**Mean nearest-neighbour distance and surface energy of films that contain hafnium**

With MACE-MPA-0 in MACE 0.3.16, the mean nearest-neighbour distance and surface energy were calculated for 7 films that contain hafnium. The results are listed in the table.

| crystal | crystal structure | film | mean nearest-neighbour distance (Å) | surface energy (J/m²) |
|---|---|---|---|---|
| HfRe2(10-10) | P6_3/mmc | 13.6 Å | 2.693 | 2.65 |
| HfTaSi2(11-20) | R-3m | 3.7 Å | 2.536 | 1.65 |
| Zr3Hf2N5(100) | C2/m | 18.5 Å | 2.205 | 2.50 |
| SrHfO3(100) | I4/mcm | 8.6 Å | 2.130 | 1.22 |
| HfO2(100) | P4_2/nmc | 10.8 Å | 2.037 | 1.01 |
| HfSnO4(100) | Cmmm | 6.7 Å | 2.026 | 0.76 |
| HfTiO4(100) | Pmn2_1 | 5.9 Å | 1.859 | 0.38 |

Crystals with a larger mean nearest-neighbour distance mostly have a higher surface energy as well. This is a tendency, not a strict rule. HfTaSi2(11-20) is an exception. Its mean nearest-neighbour distance is larger than that of Zr3Hf2N5(100) (2.536 Å against 2.205 Å). Yet its surface energy, 1.65 J/m², is lower than that of Zr3Hf2N5(100), 2.50 J/m². Of these crystals, 4 contain oxygen. Their mean surface energy is 0.84 J/m². For the others, it is 2.27 J/m².